Crystals of space group Pmn2_1 that contain lead compared by lattice parameter b and lattice parameter a

For 7 crystals of space group Pmn2_1 that contain lead, the table gives the lattice parameter b and lattice parameter a as calculated with PBEsol in Quantum ESPRESSO. Only the mean atomic mass derives from the formula itself, not from the calculations.

```
crystal     mean atomic mass (u)   b (Å)   a (Å)
SiSnPbC                    91.50  9.4964  3.1772
CdPbS2                     95.93  7.0932  3.8750
Zr2SiPb                   104.43  7.3973  3.9492
CsRbPb2Br6                111.22  9.5516  4.5301
Ge2SnPb                   117.79  8.8133  4.3938
CdPbSe2                   119.39  7.2409  4.0321
CdPbTe2                   143.70  7.4815  4.3084
```

Of all crystals listed, CsRbPb2Br6 shows the largest lattice parameter a, at 4.5301 Å, while SiSnPbC shows the smallest, at 3.1772 Å. In most cases, the crystal with the larger lattice parameter a also has the higher mean atomic mass. Compared with CdPbSe2, CsRbPb2Br6 has a larger lattice parameter a (4.5301 Å against 4.0321 Å) but a lower mean atomic mass (111.22 u against 119.39 u), contrary to the trend. Along CdPbS2 3.8750 Å, CdPbSe2 4.0321 Å, CdPbTe2 4.3084 Å, one element descends its group and the lattice parameter a rises with each step.